Crystals of two elements, calculated formation energy, shear modulus, Poisson's ratio and elastic constant C33

Logged here are 12 crystals of two elements with their formation energy, shear modulus, Poisson's ratio and elastic constant C33, computed at the PBEsol level using the unnamed code.

<table>
<tr><th>crystal</th><th>structure</th><th>formation energy (eV/atom)</th><th>shear modulus (GPa)</th><th>Poisson's ratio</th><th>C33 (GPa)</th></tr>
<tr><td>TiB</td><td>I4_1/amd</td><td>−0.865</td><td>199.70</td><td>0.151</td><td>453.47</td></tr>
<tr><td>YGa2</td><td>P6/mmm</td><td>−0.720</td><td>58.75</td><td>0.209</td><td>96.03</td></tr>
<tr><td>LaI</td><td>NiAs type</td><td>−1.327</td><td>35.70</td><td>0.220</td><td>92.89</td></tr>
<tr><td>MoN</td><td>P6_3/mmc</td><td>−0.596</td><td>235.15</td><td>0.247</td><td>812.09</td></tr>
<tr><td>VRh8</td><td>I4/mmm</td><td>−0.179</td><td>166.78</td><td>0.258</td><td>441.51</td></tr>
<tr><td>RhRu3</td><td>P-6m2</td><td>−0.010</td><td>187.54</td><td>0.263</td><td>657.21</td></tr>
<tr><td>Al3Ag</td><td>P4/mmm</td><td>−0.043</td><td>43.03</td><td>0.300</td><td>169.42</td></tr>
<tr><td>CoMo2</td><td>I4/mcm</td><td>−0.002</td><td>119.36</td><td>0.316</td><td>469.76</td></tr>
<tr><td>TaPt4</td><td>I4/m</td><td>−0.570</td><td>106.11</td><td>0.336</td><td>392.96</td></tr>
<tr><td>V8Au</td><td>I4/mmm</td><td>−0.063</td><td>70.09</td><td>0.345</td><td>300.09</td></tr>
<tr><td>NiAg3</td><td>P-6m2</td><td>0.167</td><td>44.93</td><td>0.351</td><td>221.29</td></tr>
<tr><td>InSn</td><td>NiAs type</td><td>0.074</td><td>8.71</td><td>0.411</td><td>65.81</td></tr>
</table>

By and large, the Poisson's ratio rises with the formation energy. Crystals whose formation energy is higher tend to have a Poisson's ratio that is higher. Compare RhRu3 and TaPt4. Although RhRu3 has the higher formation energy (−0.010 eV/atom, with −0.570 eV/atom for TaPt4), its Poisson's ratio is lower, at 0.263 against 0.336. Of the crystals listed, NiAg3 has the highest formation energy, at 0.167 eV/atom, whilst LaI has the lowest, at −1.327 eV/atom.